The following table holds calculated minimum direct gap, electron affinity, surface energy and ionisation energy for 11 films with (11-20) faces. We run all calculations with r2SCAN in VASP.

| crystal | crystal structure | film | minimum direct gap (eV) | electron affinity (eV) | surface energy (J/m²) | ionisation energy (eV) |
|---|---|---|---|---|---|---|
| MgZnTe2(11-20) | P3m1 | 6.6 Å | 2.86 | 3.17 | 0.32 | 5.84 |
| GaInBiAs(11-20) | R3m | 8.8 Å | 0.81 | 3.82 | 0.45 | 4.63 |
| K2PtC2(11-20) | P-3m1 | 7.8 Å | 0.45 | 2.17 | 0.44 | 2.62 |
| RbSbF6(11-20) | R-3 | 15.5 Å | 6.10 | 4.11 | 0.13 | 10.20 |
| Zn2BeSeS2(11-20) | P3m1 | 3.7 Å | 3.76 | 2.75 | 0.31 | 6.52 |
| Hg2SeS(11-20) | P3m1 | 4.2 Å | 1.60 | 4.03 | 0.14 | 5.62 |
| HfSiC2(11-20) | R3m | 5.0 Å | 0.22 | 3.55 | 1.94 | 3.77 |
| CdHg2Te2Se(11-20) | P3m1 | 4.6 Å | 1.78 | 3.65 | 0.16 | 5.43 |
| HgGeS(11-20) | P3m1 | 7.1 Å | 1.47 | 4.15 | 0.23 | 5.51 |
| AgHF2(11-20) | R-3m | 3.7 Å | 3.00 | 3.65 | 0.23 | 6.60 |
| CdS(11-20) | wurtzite | 10.3 Å | 2.18 | 4.14 | 0.43 | 6.31 |

At the top of the range for minimum direct gap stands RbSbF6(11-20) with 6.10 eV. At the bottom stands HfSiC2(11-20) with 0.22 eV. In most cases, a higher ionisation energy goes together with a larger minimum direct gap. Compare Hg2SeS(11-20) with CdHg2Te2Se(11-20): Hg2SeS(11-20) has the higher ionisation energy, 5.62 eV against 5.43 eV, while its minimum direct gap of 1.60 eV is smaller than the 1.78 eV of CdHg2Te2Se(11-20).